# Calculated work function and density of states near the Fermi level of films with (11-20) faces

Below are 13 films with (11-20) faces. The work function and density of states near the Fermi level shown for them are LDA results from SIESTA. The structures were relaxed beforehand. That was done with r2SCAN.

| crystal | crystal structure | film | work function (eV) | DOS within 0.2 eV of the Fermi level (states/eV per atom) |
|---|---|---|---|---|
| Al6Cu3Ir(11-20) | P3m1 | 8.3 Å | 4.63 | 0.26 |
| Sc3S2(11-20) | R-3m | 5.3 Å | 2.84 | 1.07 |
| WSiC2(11-20) | R3m | 7.7 Å | 4.78 | 0.40 |
| Zr2Ti2C3N(11-20) | R-3m | 4.7 Å | 3.60 | 0.42 |
| Ag(11-20) | R-3m | 7.1 Å | 4.47 | 0.27 |
| TaNbCN(11-20) | P3m1 | 7.5 Å | 3.94 | 0.65 |
| CuAuSn2(11-20) | P312 | 7.3 Å | 4.38 | 0.51 |
| Zr2CS(11-20) | P6_3/mmc | 8.5 Å | 3.31 | 0.48 |
| HfB2(11-20) | P6/mmm | 9.4 Å | 4.35 | 0.48 |
| Y4InAgHg2(11-20) | R-3m | 7.8 Å | 3.18 | 1.11 |
| In2TeSe(11-20) | R-3m | 6.4 Å | 4.72 | 0.47 |
| NbWCN(11-20) | P3m1 | 8.7 Å | 4.23 | 0.51 |
| HfNbC2(11-20) | P-6m2 | 9.6 Å | 3.42 | 0.62 |

Y4InAgHg2(11-20) has the highest density of states near the Fermi level here, 1.11 states/eV per atom. Al6Cu3Ir(11-20) has the lowest, 0.26 states/eV per atom. The density of states near the Fermi level and the work function tend to go opposite ways. A higher density of states near the Fermi level usually comes with a smaller work function. There can be exceptions. Compare CuAuSn2(11-20) with Zr2Ti2C3N(11-20). The density of states near the Fermi level is 0.51 states/eV per atom for CuAuSn2(11-20) and 0.42 states/eV per atom for Zr2Ti2C3N(11-20). The work function is 4.38 eV for CuAuSn2(11-20) and 3.60 eV for Zr2Ti2C3N(11-20). So here the trend breaks, since the work function of CuAuSn2(11-20) is larger. Here is another exception. TaNbCN(11-20) has the higher density of states near the Fermi level, 0.65 states/eV per atom against 0.48 states/eV per atom for Zr2CS(11-20). Still, its work function is larger: 3.94 eV against 3.31 eV.